The table lists the longitudinal speed of sound and Debye temperature of 8 crystals of space group R-3c. All values were calculated with PET-OMAD-S in UPET 0.3.1.

```
crystal,longitudinal speed of sound (km/s),elastic Debye temperature (K)
LuBSe3,3.8,223
Sc2Se3,4.8,298
In2O3,5.8,421
AlF3,6.1,621
Ga2O3,7.2,593
NbAl5,7.3,592
Al2S3,7.6,550
Al2O3,10.6,1002
```

The longitudinal speed of sound ranged from 3.8 km/s for LuBSe3 to 10.6 km/s for Al2O3. Where the longitudinal speed of sound was higher, the Debye temperature was mostly higher too.

Al2S3 and AlF3 did not fit this. The longitudinal speed of sound of Al2S3 was higher (7.6 km/s against 6.1 km/s), but its Debye temperature, 550 K, was lower than the 621 K of AlF3. For the series Al2O3 10.6 km/s, Ga2O3 7.2 km/s, In2O3 5.8 km/s, where one element was replaced by the next heavier one in its group each time, the longitudinal speed of sound fell throughout.